Below are 17 crystals of four elements. Their minimum direct gap and formation energy were calculated using PBEsol as implemented in VASP 6.6.1.

| crystal | structure | minimum direct gap (eV) | formation energy (eV/atom) |
|---|---|---|---|
| BaSr3HF7 | Amm2 | 4.685 | -3.50 |
| Zr2HfSiO8 | C222 | 3.438 | -3.27 |
| Hf2TiGeO8 | P2/m | 2.195 | -3.00 |
| ZrHf2Pb3O9 | Cm | 2.960 | -2.63 |
| Y2CuAgO4 | P-6m2 | 2.445 | -2.40 |
| MgZnCdO3 | Cmc2_1 | 0.930 | -1.73 |
| Sc3Ge2N3O4 | I-4m2 | 2.124 | -1.67 |
| BaSrPI | R3m | 1.321 | -1.51 |
| NaCuRe2O8 | I-4 | 1.998 | -1.44 |
| Y3ScGa2N6 | C2/m | 1.212 | -1.23 |
| Hg3PClO4 | P2_13 | 2.586 | -1.19 |
| Cs2SnPbI6 | P4/m | 0.739 | -1.15 |
| K2VAgS4 | Fddd | 1.384 | -0.96 |
| Al2Ga2AsP3 | R3m | 1.427 | -0.46 |
| AlGaInP3 | C222_1 | 1.477 | -0.38 |
| Ga4SbAs2P | I-42m | 0.464 | -0.27 |
| GaCu2BTe4 | I-4 | 0.938 | -0.03 |

Crystals with a higher formation energy tend to have a smaller minimum direct gap. Compare AlGaInP3 and MgZnCdO3: -0.38 eV/atom against -1.73 eV/atom for the formation energy, but 1.477 eV against 0.930 eV for the minimum direct gap, so the minimum direct gap of AlGaInP3 is larger despite its higher formation energy. Hg3PClO4 and Sc3Ge2N3O4 are a further exception: Hg3PClO4 has the higher formation energy (-1.19 eV/atom against -1.67 eV/atom), yet its minimum direct gap is larger (2.586 eV against 2.124 eV). Of the crystals listed, 3 contain hafnium. Their mean minimum direct gap is 2.864 eV, compared with 1.695 eV for the rest. Calculations of this kind do not show whether all of these crystals can be made, and some exist only on paper.